## Computed volume per atom and density of states near the Fermi level of selected crystals of space group Pmmn

Below are the volume per atom and density of states near the Fermi level of 6 crystals of space group Pmmn. All values were calculated with PBEsol in VASP.

```
crystal,volume per atom (Å³),DOS within 0.2 eV of the Fermi level (states/eV per atom)
Cu3Sn,13.86,0.265
Cu3Ge,12.25,0.274
Cu3Pb,15.30,0.289
Au3Pb,20.46,0.292
AlAg3,16.17,0.305
NiAg2Sn,16.13,0.411
```

The density of states near the Fermi level and the volume per atom tend to rise together: a higher density of states near the Fermi level usually goes with a larger volume per atom. Compared with Au3Pb, NiAg2Sn has a higher density of states near the Fermi level (0.411 states/eV per atom against 0.292 states/eV per atom) but a smaller volume per atom (16.13 Å³ against 20.46 Å³), which runs against the trend. For Cu3Ge 0.274 states/eV per atom, Cu3Sn 0.265 states/eV per atom, Cu3Pb 0.289 states/eV per atom, one element goes down its group from crystal to crystal, yet the density of states near the Fermi level rises at some steps and falls at others.